Here 12 crystals of space group P6_3/mmc are listed with mean nearest-neighbour distances. These values were calculated in LAMMPS with rigid-ion Morse. The mean atomic mass is taken from the formula, not from the calculations.

| crystal | mean atomic mass (u) | mean nearest-neighbour distance (Å) |
|---|---|---|
| BaO | 76.7 | 2.693 |
| BaSnO3 | 60.8 | 2.201 |
| BaZrO3 | 55.3 | 2.250 |
| SrO | 51.8 | 2.511 |
| BaGeO3 | 51.6 | 2.077 |
| BaTiO3 | 46.6 | 2.125 |
| CuScO2 | 35.1 | 1.918 |
| AlCuO2 | 30.6 | 1.859 |
| Zn2Al2O5 | 29.4 | 1.894 |
| Mg2ZnO3 | 27.0 | 2.014 |
| TiO2 | 26.6 | 1.783 |
| Mg4ScAlO7 | 21.6 | 1.956 |

The mean nearest-neighbour distance ranges from 1.783 Å for TiO2 to 2.693 Å for BaO. The mean atomic mass and the mean nearest-neighbour distance tend to rise together in this table. One exception is AlCuO2. Its mean atomic mass of 30.6 u exceeds the 21.6 u of Mg4ScAlO7. Its mean nearest-neighbour distance, 1.859 Å, is nevertheless smaller than the 1.956 Å of Mg4ScAlO7.